This table holds calculated formation energy, Debye temperature and shear modulus of 12 crystals of space group Cm. Method: MACE-MPA-0, program: MACE. Mean atomic mass is fixed by the formula, so it is not a result of these calculations.

| crystal | formation energy (eV/atom) | elastic Debye temperature (K) | shear modulus (GPa) | mean atomic mass (u) |
|---|---|---|---|---|
| NbWSi3Ge | -0.341 | 557.7 | 141 | 72.3 |
| Ta5NbAs2P4 | -0.763 | 442.1 | 125 | 105.9 |
| Co2Ni3Cu | 0.040 | 459.8 | 85 | 59.6 |
| WMoSb2P2 | -0.064 | 316.8 | 56 | 97.5 |
| Y2ZrSiO7 | -3.452 | 409.6 | 38 | 37.2 |
| ScIn3O6 | -2.146 | 352.9 | 38 | 48.5 |
| GaIn5As2N4 | 0.000 | 284.6 | 32 | 70.8 |
| Al2InAs3 | -0.392 | 296.2 | 29 | 65.6 |
| GeSn3C2 | 0.611 | 266.7 | 29 | 75.5 |
| Zn3CdHg2Se3S3 | -0.490 | 203.3 | 18 | 86.9 |
| Mg2Cd6Se5S3 | -0.803 | 198.1 | 15 | 75.9 |
| Ge2Sn2Te3Se | -0.233 | 157.8 | 13 | 105.6 |

The shear modulus is highest for NbWSi3Ge, at 141 GPa, and lowest for Ge2Sn2Te3Se, at 13 GPa. The Debye temperature and the shear modulus tend to rise together: a higher Debye temperature mostly comes with a higher shear modulus. The trend fails for Y2ZrSiO7 against WMoSb2P2. Debye temperature: 409.6 K and 316.8 K. Shear modulus: 38 GPa and 56 GPa. So Y2ZrSiO7 has the higher Debye temperature, yet its shear modulus is lower. Split by whether they contain selenium, the crystals give mean shear modulus values of 15 GPa (3 crystals) and 64 GPa (the rest).